The formation energy, minimum direct gap and density of crystals that contain hafnium

The table covers 10 crystals that contain hafnium. For each one it lists the formation energy, minimum direct gap and density, as calculated in SIESTA 5.4.2 with WC.

```
crystal	structure	formation energy (eV/atom)	minimum direct gap (eV)	density (g/cm³)
HfTi2SnO8	Imm2	-2.8984	1.6	6.3
HfTi3O8	C222	-3.3216	2.2	5.2
Hf2TiSnO8	I-42m	-2.9731	1.9	8.3
BaHfO2F2	R3m	-3.6191	4.6	7.5
Hf5GeN8	F-43m	-1.6770	0.6	10.1
HfO2	P2_1/c	-3.6992	4.0	10.2
ZrHfO4	I-4m2	-3.6046	4.2	6.6
Sr2HfSnO6	P4/mmm	-2.9414	2.7	6.9
Hf3N2O3	Cmc2_1	-2.9521	3.3	9.2
BaSr2Hf3O9	Cmmm	-3.6529	3.8	7.9
```

In most cases, going to a crystal with a higher formation energy brings a smaller minimum direct gap. BaHfO2F2 and HfO2 run against this: BaHfO2F2 has the higher formation energy (-3.6191 eV/atom against -3.6992 eV/atom), yet its minimum direct gap is larger (4.6 eV against 4.0 eV). With -2.8984 eV/atom and -2.9521 eV/atom, HfTi2SnO8 and Hf3N2O3 are almost equal in formation energy, yet the minimum direct gap is 1.6 eV for HfTi2SnO8 and 3.3 eV for Hf3N2O3. The formation energy runs from -3.6992 eV/atom for HfO2 up to -1.6770 eV/atom for Hf5GeN8.

Keep in mind that such calculations say nothing about whether every one of these crystals can actually be made, and some are known only on paper.